### Crystals that contain aluminium: band gap, elastic constant C12 and formation energy

Each row is one of 9 crystals that contain aluminium, and the columns give its band gap, elastic constant C12 and formation energy as calculated with PBE using Quantum ESPRESSO 7.5.

```
crystal            band gap (eV)  C12 (GPa)  formation energy (eV/atom)
La3AlGe (Pm-3m)            0.000      10.33                     -0.0980
AlIn2As2P (I-4m2)          0.429      24.01                     -0.3126
La3AlC (Pm-3m)             0.000      32.03                     -0.2079
Al3As2P (P3m1)             1.416      43.61                     -0.5296
YAlO3 (P3m1)               2.640      97.91                     -2.9773
TaNbAl2Fe4 (R-3m)          0.235     121.63                     -0.3957
Al5GaN6 (R3)               3.564     124.85                     -1.2287
AlInO3 (R3c)               2.314     144.09                     -2.1845
Al2RhIr (P4/mmm)           0.000     161.22                     -1.0025
```

Among these crystals, La3AlGe has the lowest elastic constant C12 (10.33 GPa) and Al2RhIr the highest (161.22 GPa). Crystals with a higher formation energy mostly have a lower elastic constant C12. YAlO3 and Al2RhIr break the rule: Al2RhIr has a higher formation energy (-1.0025 eV/atom against -2.9773 eV/atom) and still a higher elastic constant C12 (161.22 GPa against 97.91 GPa).